**Volume per atom and density of crystals of four elements**

Calculations with PBEsol in VASP 6.6.1 provide the volume per atom and density of the 12 crystals of four elements shown in the table below.

```
crystal             volume per atom (Å³)  density (g/cm³)
Mg5PbTe2Se4 (Cm)                    29.6             4.21
NbVFe2Sb2 (P-4m2)                   16.4             8.44
VCuTeSe (Pmm2)                      23.6             5.66
KNaNb2S6 (Pmm2)                     22.6             3.24
Zr3HfPb4O12 (I4mm)                  14.3             8.54
NaAgRe2O8 (I-4)                     13.6             6.40
Ta2WCN2 (Pm)                        11.2            14.50
Al6Sb3As2P (P31m)                   25.5             3.84
Ta4Se3SN4 (I4mm)                    13.4            10.82
GeAs2Te2S2 (Cm)                     25.5             5.04
LiGa2CuS4 (I-42m)                   18.8             3.74
TaGeSn2O8 (Pmm2)                    11.1             7.73
```

Of the crystals listed, Mg5PbTe2Se4 has the largest volume per atom, at 29.6 Å³, and TaGeSn2O8 the smallest volume per atom, at 11.1 Å³. As a rule, though with some exceptions, the crystals with a higher density are those with a smaller volume per atom. Mg5PbTe2Se4 departs from this tendency. Its density is higher than that of KNaNb2S6 (4.21 g/cm³ against 3.24 g/cm³), yet its volume per atom is larger (29.6 Å³ against 22.6 Å³). The atoms of Mg5PbTe2Se4 are heavier on average than those of KNaNb2S6, at 74.98 u compared with 44.03 u. Because density equals the mean atomic mass divided by the volume per atom, this is sufficient to make Mg5PbTe2Se4 the denser of the two, even though its volume per atom is larger. Separating out the 3 crystals that contain tellurium gives a mean volume per atom of 26.2 Å³ for this group and 16.3 Å³ for the others.